We run CP2K with PBEsol on 7 films with (100) faces and report their calculated density of states near the Fermi level and work function in the table. Before these calculations, we relax the crystal structures with PBE.

\begin{tabular}{lrrrr}
\hline
crystal & crystal structure & film & DOS within 0.2 eV of the Fermi level (states/eV per atom) & work function (eV) \\
\hline
TiNiSi2(100) & Pmn2\_1 & 5.7 Å & 0.75 & 4.6 \\
Nb2TeC(100) & Imm2 & 6.4 Å & 0.54 & 3.8 \\
LiTiO2(100) & I4\_1/amd & 4.1 Å & 0.54 & 2.0 \\
In4NiAg(100) & I422 & 10.2 Å & 0.51 & 4.0 \\
AlNiCu(100) & Imm2 & 9.7 Å & 0.51 & 4.5 \\
NiPdRuSi6(100) & I4mm & 5.9 Å & 0.40 & 4.9 \\
TiNbO4(100) & I-4m2 & 5.9 Å & 0.34 & 4.0 \\
\hline
\end{tabular}

Sorting by the work function leaves the density of states near the Fermi level without any clear pattern. The density of states near the Fermi level reaches its maximum for TiNiSi2(100) (0.75 states/eV per atom) and its minimum for TiNbO4(100) (0.34 states/eV per atom).